### Results for crystals of space group P3m1: formation energy and mean nearest-neighbour distance

PBE calculations in VASP 6.6.1 gave the formation energy and mean nearest-neighbour distance listed here for 15 crystals of space group P3m1.

| crystal | formation energy (eV/atom) | mean nearest-neighbour distance (Å) |
|---|---|---|
| Mg2ZnCdO4 | -1.91 | 2.013 |
| ScAl4GaN6 | -1.24 | 1.926 |
| Al3PtIr | -0.90 | 2.517 |
| TiPbAsN | -0.44 | 2.327 |
| AlAuSe2 | -0.34 | 2.482 |
| AlGa5P2N4 | -0.33 | 2.036 |
| Ga2InN3 | -0.21 | 1.993 |
| Sr3CaMg8 | -0.10 | 3.333 |
| HfCdSbN | 0.00 | 2.273 |
| In2Ag2Bi | 0.04 | 2.948 |
| NiCu2Ir | 0.08 | 2.552 |
| NiRu | 0.14 | 2.541 |
| Si3Ge3Sn2C2 | 0.45 | 2.202 |
| Si5Ge3C4 | 0.74 | 2.006 |
| Ge4PbC3 | 0.83 | 2.004 |

Of the crystals listed, Sr3CaMg8 had the largest mean nearest-neighbour distance, 3.333 Å, and ScAl4GaN6 the smallest mean nearest-neighbour distance, 1.926 Å. Sorting by formation energy gave no clear order in mean nearest-neighbour distance.

Calculations of this kind do not show whether all of these crystals can be made, and some of them exist only on paper.